# Computed density, minimum direct gap and volume per atom for crystals of space group Pnma

For 17 crystals of space group Pnma, the density, minimum direct gap and volume per atom were calculated with PBEsol using VASP 6.6.1, and the results are collected below. Unlike the calculated columns, the mean atomic mass comes from the formula.

| crystal | mean atomic mass (u) | density (g/cm³) | minimum direct gap (eV) | volume per atom (Å³) |
|---|---|---|---|---|
| LiMgPO4 | 18.03 | 3.00 | 5.533 | 9.99 |
| AlPO4 | 20.33 | 3.40 | 5.517 | 9.93 |
| TiSO5 | 22.85 | 2.76 | 2.192 | 13.74 |
| SrZnO2 | 46.25 | 5.64 | 2.192 | 13.62 |
| LiTaO3 | 47.18 | 7.71 | 2.570 | 10.16 |
| ZnIn2O4 | 51.29 | 6.61 | 0.753 | 12.88 |
| In2O3 | 55.53 | 7.77 | 0.365 | 11.87 |
| SrSnS3 | 60.50 | 4.53 | 0.999 | 22.19 |
| BaCeO3 | 65.09 | 6.45 | 2.225 | 16.74 |
| Sr2Si | 67.78 | 3.51 | 0.252 | 32.08 |
| Ta2PbO6 | 73.90 | 9.21 | 2.550 | 13.32 |
| LiAgTe | 80.80 | 6.34 | 0.540 | 21.16 |
| CdBiS2Cl | 84.19 | 6.02 | 1.913 | 23.24 |
| La2Se2O | 90.35 | 6.13 | 1.614 | 24.47 |
| RbCaI3 | 101.25 | 4.16 | 3.364 | 40.41 |
| CsPbBr3 | 115.96 | 5.24 | 2.853 | 36.73 |
| RbBaI3 | 120.70 | 4.42 | 3.546 | 45.40 |

The volume per atom is usually larger where the mean atomic mass is higher. The trend does not hold for In2O3 and TiSO5, among others: In2O3 has the higher mean atomic mass of the two (55.53 u against 22.85 u) but a smaller volume per atom (11.87 Å³ against 13.74 Å³). The comparison of Ta2PbO6 with SrSnS3 also runs against the tendency. Ta2PbO6 has a higher mean atomic mass, 73.90 u compared with 60.50 u, while its volume per atom, 13.32 Å³, is smaller than that of SrSnS3, 22.19 Å³.